Computed formation energy and volume per atom of selected crystals that contain thorium

The table lists the formation energy and volume per atom of 12 crystals that contain thorium. All values were calculated with r2SCAN+rVV10 in the unnamed plane-wave code.

```
crystal	formation energy (eV/atom)	volume per atom (Å³)
Th2Cu (I4/mcm)	-0.09	25.03
Th2SiGe (Pmc2_1)	-0.77	24.87
ThPtPb (P-62m)	-0.85	24.26
ThIrPb (P-62m)	-0.74	23.26
ThAu2 (P6/mmm)	-0.77	22.34
ThZn2 (P6/mmm)	-0.29	21.09
ThPt2 (cubic Laves)	-1.06	19.54
ThRu2 (cubic Laves)	-0.30	18.34
ThRu2Ge2 (I4/mmm)	-0.75	18.06
ThNi2 (P6/mmm)	-0.36	17.88
ThNi2 (cubic Laves)	-0.30	15.84
ThPd2H2 (P6/mmm)	-0.57	13.42
```

The highest formation energy in the table belongs to Th2Cu, with -0.09 eV/atom. The lowest belongs to ThPt2, with -1.06 eV/atom. No clear tendency links the volume per atom to the formation energy here. The volume per atom is almost equal for ThRu2Ge2 and ThNi2 (P6/mmm), at 18.06 Å³ and 17.88 Å³. The formation energy is not. It is -0.75 eV/atom for ThRu2Ge2 and -0.36 eV/atom for ThNi2 (P6/mmm).